### Band gaps of crystals that contain oxygen

Using GPAW 26.7.0 with PBE0@PBE, the band gaps were calculated for 15 crystals that contain oxygen. The table shows the results. Structures were not relaxed with the method used here but earlier, with PBE. The mean atomic mass follows from the chemical formula alone and did not need any calculation.

```
crystal     structure  band gap (eV)  mean atomic mass (u)
ZnAl2O4        spinel          6.426                    26
MgZnO2           C2/m          4.521                    30
Mg3CdO4          C2/m          4.437                    31
SnSiO4         Pmn2_1          4.260                    35
Al6Cd4SO12      I-43m          4.988                    36
AlGaIn2O6       P-6m2          3.878                    42
GeSnO4           Pnc2          3.397                    43
Zr2HfGeO8       P-42m          6.569                    47
LiTaO3           R-3c          5.749                    47
KPd2O3           R-3m          2.440                    50
KLiTa2O6           R3          5.148                    50
BaHfMoO6        F-43m          3.780                    56
Ba3Nb2PbO9   P6_3/mmc          4.758                    63
LaTaO4           R-3m          5.073                    64
GaPb3PO7       P6_3mc          4.453                    70
```

Of all the crystals listed, Zr2HfGeO8 has the largest band gap (6.569 eV) and KPd2O3 the smallest (2.440 eV). Sorting by mean atomic mass does not bring the band gap into any recognisable order for this set.